Using VASP, the isotopically pure lattice thermal conductivity at 300 K, static permittivity and estimated Vickers hardness of 6 crystals that contain aluminium were calculated with PBEsol. The results are set out in the table below.

```
crystal            lattice thermal conductivity at 300 K, single isotopes (W/(m K))  static relative permittivity  estimated Vickers hardness (GPa)
AlGa2InP4 (P-4m2)                                                             32.22                          12.6                               6.7
AlGaInP3 (Imm2)                                                               32.28                          12.4                               6.4
Al2GaAs2P (P3m1)                                                              31.16                          12.4                               6.5
AlGa3P4 (P-43m)                                                               56.85                          12.1                               7.7
Al3AsP2 (I-4m2)                                                               42.15                          10.9                               6.6
Al3AsP2 (P-4m2)                                                               38.15                          10.9                               6.6
```

There is a tendency for static permittivity and isotopically pure lattice thermal conductivity at 300 K to run in opposite directions: a higher static permittivity generally comes with a lower isotopically pure lattice thermal conductivity at 300 K. Compare AlGa3P4 with Al3AsP2 (P-4m2). The static permittivity of AlGa3P4 is 12.1, that of Al3AsP2 (P-4m2) 10.9, and yet the isotopically pure lattice thermal conductivity at 300 K of AlGa3P4 (56.85 W/(m K)) is higher than that of Al3AsP2 (P-4m2) (38.15 W/(m K)).